Below you'll find volume per atom and density for 11 crystals of two elements. These are calculated values. I used VASP 6.6.1 with AM05+SOC. The mean atomic mass is not a result of the runs. It comes from the formula.

| crystal | structure | mean atomic mass (u) | volume per atom (Å³) | density (g/cm³) |
|---|---|---|---|---|
| RuSi | CsCl type | 64.58 | 12.3 | 8.74 |
| HfO2 | fluorite | 70.16 | 10.5 | 11.05 |
| SnC7 | P-43m | 25.35 | 8.0 | 5.27 |
| NaIn | Fd-3m | 68.91 | 24.8 | 4.62 |
| TeSe3 | R-3c | 91.13 | 23.7 | 6.37 |
| TaAs | rock salt | 127.94 | 17.6 | 12.07 |
| AlIr | CsCl type | 109.60 | 13.3 | 13.65 |
| Ta3Nb | Fm-3m | 158.94 | 17.5 | 15.04 |
| Sn7C | P-43m | 105.37 | 29.6 | 5.92 |
| GaAs | zinc blende | 72.32 | 22.8 | 5.28 |
| AlNi | CsCl type | 42.84 | 11.7 | 6.07 |

Crystals with a higher density mostly have a higher mean atomic mass as well. It's a tendency, not a rule. It doesn't hold for every pair. RuSi has a density of 8.74 g/cm³ and Sn7C one of 5.92 g/cm³. Still, the mean atomic mass of RuSi (64.58 u) is lower than that of Sn7C (105.37 u). The atoms of Sn7C are heavier, but Sn7C is still less dense than RuSi. Each atom takes more room, 29.6 Å³ against 12.3 Å³. That explains it.